We calculated the maximum shift of a host atom and density of states near the Fermi level of 12 point defects in crystals that contain carbon with r2SCAN, using VASP, and the results are collected in the table.

<table>
<tr><th>crystal</th><th>crystal structure</th><th>defect</th><th>max. shift of a host atom (Å)</th><th>DOS within 0.4 eV of the Fermi level (states/eV per atom)</th></tr>
<tr><td>TiTa2C3</td><td>Immm</td><td>H interstitial, cell of 31 atoms</td><td>0.15</td><td>0.27</td></tr>
<tr><td>NbSi3C4</td><td>P3m1</td><td>Si-on-Nb antisite, cell of 32 atoms</td><td>0.21</td><td>0.17</td></tr>
<tr><td>Nb6C5N</td><td>P-31m</td><td>N-on-C antisite (site 3 of 3), cell of 36 atoms</td><td>0.03</td><td>0.40</td></tr>
<tr><td>ZrHf2CN2</td><td>Imm2</td><td>Zr vacancy, cell of 29 atoms</td><td>0.12</td><td>0.20</td></tr>
<tr><td>NbWC2</td><td>P-6m2</td><td>W-on-Nb antisite, cell of 32 atoms</td><td>0.07</td><td>0.35</td></tr>
<tr><td>TiAlWC</td><td>P-6m2</td><td>W-on-Ti antisite, cell of 32 atoms</td><td>0.02</td><td>0.44</td></tr>
<tr><td>ZrC</td><td>rock salt</td><td>Zr vacancy, cell of 53 atoms</td><td>0.12</td><td>0.22</td></tr>
<tr><td>ZrNbCN</td><td>R3m</td><td>Zr vacancy, cell of 27 atoms</td><td>0.17</td><td>0.25</td></tr>
<tr><td>V2AlC</td><td>P6_3/mmc</td><td>Al-on-V antisite, cell of 32 atoms</td><td>0.04</td><td>0.50</td></tr>
<tr><td>Ti4C3N</td><td>Pm-3m</td><td>Ti vacancy (next to 6 C), cell of 31 atoms</td><td>0.05</td><td>0.25</td></tr>
<tr><td>Zr6CN5</td><td>P-3m1</td><td>N vacancy (site 1 of 3), cell of 35 atoms</td><td>0.09</td><td>0.28</td></tr>
<tr><td>TiTa3Al2C2</td><td>P3m1</td><td>Ta vacancy (site 2 of 3), cell of 31 atoms</td><td>0.09</td><td>0.33</td></tr>
</table>

There is an inverse tendency here: a higher density of states near the Fermi level usually comes with a smaller maximum shift of a host atom. The tendency does not always hold. For the Zr vacancy in ZrNbCN the density of states near the Fermi level is 0.25 states/eV per atom, for the Zr vacancy in ZrHf2CN2 it is 0.20 states/eV per atom. The maximum shift of a host atom of the Zr vacancy in ZrNbCN is 0.17 Å, which is larger than the 0.12 Å of the Zr vacancy in ZrHf2CN2. We see the same kind of departure with the N vacancy in Zr6CN5 and the Ti vacancy in Ti4C3N. Here the density of states near the Fermi level is higher for the N vacancy in Zr6CN5 (0.28 states/eV per atom) than for the Ti vacancy in Ti4C3N (0.25 states/eV per atom), and still the maximum shift of a host atom of the N vacancy in Zr6CN5 is larger, at 0.09 Å as opposed to 0.05 Å for the Ti vacancy in Ti4C3N.